This covers 8 crystals that contain tin. The effective electron mass, volume per atom and band gap in the table were all obtained from optB88-vdW calculations in CP2K 2026.2.

```
crystal     structure  electron mass (mₑ)  volume per atom (Å³)  band gap (eV)
SnSiO4             Cc                0.52                 16.11            3.1
HfSnO4         I4_1/a                0.40                 11.58            3.1
HfSnO3            R-3                0.95                 17.54            2.5
SnCl4            P2/c                0.67                 26.95            1.9
SnSiO4         I4_1/a                0.27                 10.31            1.7
Ge3SnO8            P2                0.17                 10.29            1.1
GeSnO4         I4_1/a                0.14                 11.03            0.8
PtSn3Se3S5         Pm                0.54                 23.66            0.3
```

- HfSnO3 has the largest effective electron mass in the table (0.95 mₑ), and GeSnO4 has the smallest effective electron mass (0.14 mₑ).
- There is a general tendency for the effective electron mass to be larger where the volume per atom is larger, with some exceptions.
- SnCl4 and HfSnO3 go against it. The volume per atom of SnCl4 is larger than that of HfSnO3 (26.95 Å³ and 17.54 Å³), but the effective electron mass of SnCl4 is smaller: 0.67 mₑ compared with 0.95 mₑ.